We calculated the lattice parameter a and band gap of 12 crystals of space group R3m that contain phosphorus with rSCAN, using VASP 6.6.1, and the results are given below.

| crystal | a (Å) | band gap (eV) |
|---|---|---|
| Al2AsP | 3.94 | 1.706 |
| Al3GaAs2P2 | 3.94 | 1.591 |
| Al3Ga2As3P2 | 3.95 | 1.575 |
| Al2GaInP4 | 3.94 | 1.529 |
| Al3InP4 | 3.94 | 1.476 |
| Al3In2As3P2 | 4.07 | 1.246 |
| B2AsP | 3.29 | 1.232 |
| Al3B2As3P2 | 3.70 | 0.759 |
| In2AsP | 4.24 | 0.447 |
| In2B3Sb4P | 3.39 | 0.000 |
| Ga3In2Sb4P | 4.37 | 0.000 |
| Al3In2Sb4P | 4.38 | 0.000 |

We saw no clear link between the band gap and the lattice parameter a of these crystals. Across the table, the 3 crystals that contain boron had a mean lattice parameter a of 3.46 Å, and the others one of 4.09 Å. At the top of the range in lattice parameter a stood Al3In2Sb4P with 4.38 Å, and at the bottom B2AsP with 3.29 Å.